The table below lists the outward shift of the neighbours, maximum shift of a host atom and defect formation energy of 9 magnesium vacancies in crystals that contain oxygen. All values were calculated with MACE-MPA-0 in MACE 0.3.16.

| crystal | crystal structure | defect | mean outward shift of neighbours (Å) | max. shift of a host atom (Å) | defect formation energy (eV) |
|---|---|---|---|---|---|
| Mg4SiGeO8 | Ima2 | Mg vacancy (site 3 of 4), cell of 27 atoms | 0.133 | 0.2 | 8.0 |
| MgRh2O4 | spinel | Mg vacancy, cell of 27 atoms | 0.129 | 0.1 | 4.5 |
| MgCO3 | R-3c | Mg vacancy, cell of 39 atoms | 0.146 | 0.2 | 7.7 |
| MgZn2CdO4 | P3m1 | Mg vacancy, cell of 31 atoms | 0.212 | 0.3 | 7.1 |
| CaMgC2O6 | R-3 | Mg vacancy, cell of 39 atoms | 0.176 | 0.2 | 8.0 |
| MgZn2O3 | P3m1 | Mg vacancy (site 2 of 2), cell of 35 atoms | 0.271 | 0.5 | 6.9 |
| MgO | I4/mmm | Mg vacancy, −1.2% biaxial strain in the (001) plane, cell of 31 atoms | 0.096 | 0.1 | 6.9 |
| Mg2ZnHgO4 | P4/mmm | Mg vacancy, cell of 31 atoms | 0.215 | 0.2 | 3.5 |
| Mg2SiGeO6 | Cm | Mg vacancy (6-fold site), cell of 29 atoms | 0.005 | 0.2 | 7.5 |

Crystals with a larger outward shift of the neighbours tend to have a larger maximum shift of a host atom as well, though the trend has exceptions. There are exceptions, the Mg vacancy in MgRh2O4 among them. Its outward shift of the neighbours (0.129 Å) is larger than that of the Mg vacancy in Mg2SiGeO6 (0.005 Å), while its maximum shift of a host atom (0.1 Å) is smaller than that of the Mg vacancy in Mg2SiGeO6 (0.2 Å). The 3 crystals that contain zinc have a mean outward shift of the neighbours of 0.233 Å. The others average 0.114 Å. At 0.271 Å, the Mg vacancy in MgZn2O3 tops the table in outward shift of the neighbours, while the Mg vacancy in Mg2SiGeO6 sits at the bottom with 0.005 Å.

Defect energies are given for neutral defects, with atoms exchanged with the pure elements.